### Defect formation energy, density of states near the Fermi level and maximum shift of a host atom of point defects in crystals that contain nitrogen

The table below lists the defect formation energy, density of states near the Fermi level and maximum shift of a host atom of 9 point defects in crystals that contain nitrogen. All values were calculated with PBEsol in Quantum ESPRESSO.

| crystal | crystal structure | defect | defect formation energy (eV) | DOS within 0.4 eV of the Fermi level (states/eV per atom) | max. shift of a host atom (Å) |
|---|---|---|---|---|---|
| Zr6CN5 | P-3m1 | Zr vacancy (site 2 of 3), cell of 35 atoms | 3.921 | 0.26 | 0.119 |
| Hf4CN3 | R-3m | N vacancy (site 1 of 2), cell of 31 atoms | 3.501 | 0.25 | 0.041 |
| ZrTi2N3 | I4/mmm | N vacancy (next to 2 Ti and 4 Zr), cell of 29 atoms | 3.161 | 0.41 | 0.073 |
| YSc2N3 | P-3m1 | N interstitial, cell of 25 atoms | 2.962 | 0.14 | 0.584 |
| ZrTi5N6 | P-3m1 | N vacancy (site 2 of 3), cell of 47 atoms | 2.917 | 0.39 | 0.075 |
| AlGaPN | Pmm2 | Al interstitial, cell of 33 atoms | 1.708 | 0.11 | 0.617 |
| MoN | P6_3/mmc | H interstitial, cell of 33 atoms | 1.688 | 0.39 | 0.079 |
| Ga2AsN | P3m1 | Ga-on-As antisite, cell of 36 atoms | 0.708 | 0.13 | 0.153 |
| WMo3N4 | P-6m2 | Mo vacancy (site 2 of 2), cell of 31 atoms | 0.120 | 0.38 | 0.099 |

- On the whole, the density of states near the Fermi level decreased as the maximum shift of a host atom increased, so that crystals with a larger maximum shift of a host atom mostly had a lower density of states near the Fermi level.
- A comparison of the H interstitial in MoN and the N vacancy in Hf4CN3 gave a contrary result: the H interstitial in MoN had a larger maximum shift of a host atom (0.079 Å, against 0.041 Å for the N vacancy in Hf4CN3), but its density of states near the Fermi level was higher (0.39 states/eV per atom, against 0.25 states/eV per atom).
- The largest maximum shift of a host atom in the table was found for the Al interstitial in AlGaPN (0.617 Å), the smallest for the N vacancy in Hf4CN3 (0.041 Å).

Defect energies were computed for the neutral state, taking the pure elements as the reference for atoms added or removed.